Crystals that contain nitrogen and their calculated elastic constant C33, mean nearest-neighbour distance, formation energy and density

Calculated values of elastic constant C33, mean nearest-neighbour distance, formation energy and density are given below for 8 crystals that contain nitrogen. All were obtained with PET-MAD-S 1.6 using UPET 0.3.1.

```
crystal,structure,C33 (GPa),mean nearest-neighbour distance (Å),formation energy (eV/atom),density (g/cm³)
Ti2NbCN2,I4/mmm,566.0,2.14,-1.51,6.2
SrSiN2,P4/nmm,229.3,1.98,-1.11,4.7
Hf3Ge3N8,R3,295.9,1.89,-0.84,7.7
Zr3Hf3TiN7,I4mm,491.8,2.22,-1.93,9.7
GeSn5N8,I-4,159.8,1.97,0.17,6.4
KNaPbN2,P-4m2,62.4,2.43,0.42,4.7
HfSi4GeN8,R3m,532.4,1.86,-0.91,6.0
Al2Ga4As3N3,P3m1,201.6,2.09,-0.41,5.1
```

Of all entries, the elastic constant C33 is highest for Ti2NbCN2 (566.0 GPa) and lowest for KNaPbN2 (62.4 GPa). The formation energy is mostly lower where the elastic constant C33 is higher. Against this trend, the formation energy of Ti2NbCN2 (-1.51 eV/atom) is higher than that of Zr3Hf3TiN7 (-1.93 eV/atom), even though the elastic constant C33 of Ti2NbCN2 (566.0 GPa) is higher than that of Zr3Hf3TiN7 (491.8 GPa). Averaged over the 3 crystals that contain hafnium, the elastic constant C33 is 440.0 GPa. For the other crystals the average is 243.8 GPa.